Crystals that contain selenium: formation energy, volume per atom, band gap and density

For 18 crystals that contain selenium, the table gives formation energy, volume per atom, band gap and density. The values come from optB88-vdW calculations run in SIESTA 5.4.2.

```
crystal	structure	formation energy (eV/atom)	volume per atom (Å³)	band gap (eV)	density (g/cm³)
Pd4Bi4Te3Se	R3	-0.2782	25.962	0.00	9.186
ZnSe	NiAs type	-0.4401	19.996	0.00	5.994
Hf2TiNbSe8	Cmm2	-1.0654	25.033	0.00	6.244
Cu2HgSnSe4	I-42m	-0.2519	26.169	0.00	6.046
Sn2SeS	R-3m	-0.6100	27.219	0.00	5.314
Hf3Te2Se4	P3m1	-1.2329	27.494	0.00	7.426
PtSe2	CdI2 type	-0.3274	22.228	0.00	8.791
Zn2Cd3HgSe6	P3m1	-0.5612	27.903	0.18	5.665
HfSeS	P3m1	-1.6608	23.966	0.72	6.687
Ga3InSeS3	P3m1	-0.7154	24.617	0.81	4.209
Rb2Pt3Se2S2	Cmmm	-0.8116	25.775	0.99	7.003
Rb2Pt3Se2S2	Fmm2	-0.8151	25.716	1.01	7.019
Al2TeSe	Cm	-0.6711	29.048	1.07	3.723
Mg2InAgSe4	I-42m	-0.8724	27.909	1.13	4.367
ZnSe	zinc blende	-0.6768	24.120	1.14	4.969
ZnSe	wurtzite	-0.6702	24.144	1.17	4.964
Al2GeSe	I-42d	-0.4879	24.922	1.25	3.424
Be4SeS3	P-43m	-1.1473	14.971	2.77	2.928
```

The highest density in the table belongs to Pd4Bi4Te3Se, at 9.186 g/cm³, and the lowest to Be4SeS3, at 2.928 g/cm³. As a rule, the entries with a higher density are those with a smaller band gap. Rb2Pt3Se2S2 (Fmm2) and Sn2SeS go against this: Rb2Pt3Se2S2 (Fmm2) has the higher density of the two (7.019 g/cm³ against 5.314 g/cm³), yet its band gap is larger, 1.01 eV against 0.00 eV.